### Computed Debye temperature and shear modulus of selected crystals that contain lead

Listed below are the calculated Debye temperature and shear modulus of 8 crystals that contain lead. The calculations were done with SevenNet-0 in SevenNet.

| crystal | structure | elastic Debye temperature (K) | shear modulus (GPa) |
|---|---|---|---|
| ZnAg2PbS4 | I-42m | 134 | 7.0 |
| TaPb2BiO6 | R-3 | 265 | 37.6 |
| SrPb3O4 | Pm-3m | 254 | 35.5 |
| PbTe | rock salt | 166 | 21.4 |
| TaAlPb2O6 | Fm-3m | 418 | 81.3 |
| TiSiPb2O6 | P4/mmm | 480 | 90.0 |
| Zn2PbTe2Se | Cm | 123 | 7.9 |
| Pb3Se2S | P-3m1 | 175 | 20.1 |

- At the two ends of the range in Debye temperature are TiSiPb2O6, with 480 K, and Zn2PbTe2Se, with 123 K.
- Looking down the table, one sees that the shear modulus mostly follows the Debye temperature: crystals with a higher Debye temperature usually have a higher shear modulus.
- ZnAg2PbS4 is an exception to this trend: its Debye temperature is higher than that of Zn2PbTe2Se (134 K against 123 K), yet its shear modulus is lower (7.0 GPa against 7.9 GPa).